Table of density and volume per atom for crystals of space group P4/mmm that contain oxygen

The density and volume per atom of 9 crystals of space group P4/mmm that contain oxygen are listed below. They were computed with UPET, using PET-OMat-S+D3(BJ). The mean atomic mass is not a result of the calculations. It follows from the formula.

| crystal | density (g/cm³) | volume per atom (Å³) | mean atomic mass (u) |
|---|---|---|---|
| YBi2ClO4 | 7.6 | 16.6 | 76 |
| Ba2ZrPbO6 | 7.2 | 15.5 | 67 |
| BaZr2PbO6 | 7.0 | 14.7 | 62 |
| KLaSn2O6 | 6.2 | 13.6 | 51 |
| Sr2ScTaO6 | 6.2 | 13.4 | 50 |
| Sr2ZrTiO6 | 5.2 | 13.1 | 41 |
| KLaTi2O6 | 5.1 | 12.0 | 37 |
| NaLaTi2O6 | 5.0 | 11.7 | 35 |
| LiMg6AlO8 | 3.5 | 9.0 | 19 |

At the top of the range in volume per atom stands YBi2ClO4, with 16.6 Å³. At the bottom stands LiMg6AlO8, with 9.0 Å³. Ranking the crystals by mean atomic mass gives exactly the same order as ranking them by volume per atom.